Below are 8 films that contain chlorine. For each, the table gives ionisation energy and minimum direct gap as calculated with PBE+D3(BJ) in SIESTA 5.4.2.

| crystal | crystal structure | film | ionisation energy (eV) | minimum direct gap (eV) |
|---|---|---|---|---|
| Ag2BrCl(11-20) | R-3m | 5.9 Å | 5.43 | 0.97 |
| CsGeBr2Cl(010) | Cm | 8.0 Å | 5.89 | 2.67 |
| KNa2Cl3(110) | – | 8 Å, Na at the surface | 5.85 | 3.51 |
| RbLaCl4(11-20) | R-3m | 7.6 Å | 6.59 | 3.79 |
| K3BrCl2(001) | Immm | 6.9 Å | 4.99 | 4.21 |
| KCl(110) | – | 8 Å, K at the surface | 5.28 | 4.54 |
| Rb2KCl3(110) | – | 8 Å, Rb at the surface | 5.01 | 4.69 |
| LiCl(001) | rock salt | 10.1 Å | 6.98 | 6.55 |

LiCl(001) has the largest minimum direct gap in the table, 6.55 eV. Ag2BrCl(11-20) has the smallest minimum direct gap, 0.97 eV. No clear trend connects minimum direct gap with ionisation energy for these crystals. Crystals that contain bromine number 3. On average their minimum direct gap is 2.62 eV. For the remaining crystals it is 4.62 eV.